For 9 crystals that contain oxygen, the table shows volume per atom and formation energy. These are results of PBE calculations run in CP2K 2026.2. The column of mean atomic mass needs no calculation, only the formula.

| crystal | structure | volume per atom (Å³) | mean atomic mass (u) | formation energy (eV/atom) |
|---|---|---|---|---|
| AuBiO2 | P4mm | 16.659 | 109.49 | -0.28 |
| HfTi2Pb3O9 | P4/mmm | 13.088 | 69.32 | -2.38 |
| Sr2ZrHfO6 | Pmma | 14.115 | 54.09 | -3.37 |
| W3MoO12 | P4mm | 14.254 | 52.47 | -2.13 |
| Sc2CdSnO6 | P-6m2 | 13.799 | 41.70 | -2.11 |
| ZrNb3O8 | Cmmm | 12.339 | 41.49 | -2.68 |
| MgZn8SnO10 | P-4 | 13.122 | 41.30 | -1.44 |
| ZrHfTi2O8 | I-4m2 | 12.366 | 41.12 | -3.19 |
| Li6WSiO8 | Pm | 11.015 | 23.85 | -2.35 |

- The volume per atom and the mean atomic mass broadly rise together in this table.
- Not every pair follows the tendency. W3MoO12 has a larger volume per atom than HfTi2Pb3O9 (14.254 Å³ and 13.088 Å³), but its mean atomic mass is lower (52.47 u and 69.32 u).
- The smallest volume per atom is that of Li6WSiO8, 11.015 Å³. The largest is that of AuBiO2, 16.659 Å³.

A calculated crystal is not necessarily one that can be made, and some of those here exist only on paper.